My calculations with SevenNet-l3i5 in SevenNet gave the volume per atom and density of the 14 crystals of space group R-3m that contain selenium shown in the table. I added the mean atomic mass for comparison. It is taken from the formula and is not an output of the calculations.

| crystal | mean atomic mass (u) | volume per atom (Å³) | density (g/cm³) |
|---|---|---|---|
| Cu2SeO | 55.52 | 12.87 | 7.16 |
| Cd2SeO | 79.95 | 18.34 | 7.24 |
| LuSeF | 90.98 | 20.23 | 7.47 |
| Rh3Pb2Se2 | 125.87 | 20.71 | 10.09 |
| ZnPbSe2 | 107.63 | 24.23 | 7.38 |
| NaInSe2 | 73.94 | 24.79 | 4.95 |
| Ge2TeSe | 87.96 | 24.99 | 5.84 |
| Sn2SeS3 | 68.76 | 25.43 | 4.49 |
| Cd2TeSe | 107.85 | 26.16 | 6.85 |
| CdPbSe2 | 119.39 | 26.65 | 7.44 |
| HgPbSe2 | 141.43 | 27.04 | 8.69 |
| SnPb4Se5 | 134.24 | 29.64 | 7.52 |
| CsLuSe2 | 116.46 | 31.87 | 6.07 |
| LaCuSe2 | 90.10 | 33.90 | 4.41 |

As far as I can see, the density tends to be higher where the mean atomic mass is higher, with some exceptions. For LaCuSe2 and Cu2SeO, the relation is reversed. The mean atomic mass of LaCuSe2 is higher (90.10 u against 55.52 u), but its density is lower (4.41 g/cm³ against 7.16 g/cm³). Density is the mean atomic mass divided by the volume per atom. For LaCuSe2 the volume per atom is 33.90 Å³, and for Cu2SeO it is 12.87 Å³. This is why LaCuSe2 is less dense than Cu2SeO, even though its atoms are heavier. For ZnPbSe2 7.38 g/cm³, CdPbSe2 7.44 g/cm³, HgPbSe2 8.69 g/cm³, where only one element changes down a group, I found that the density goes up with each step.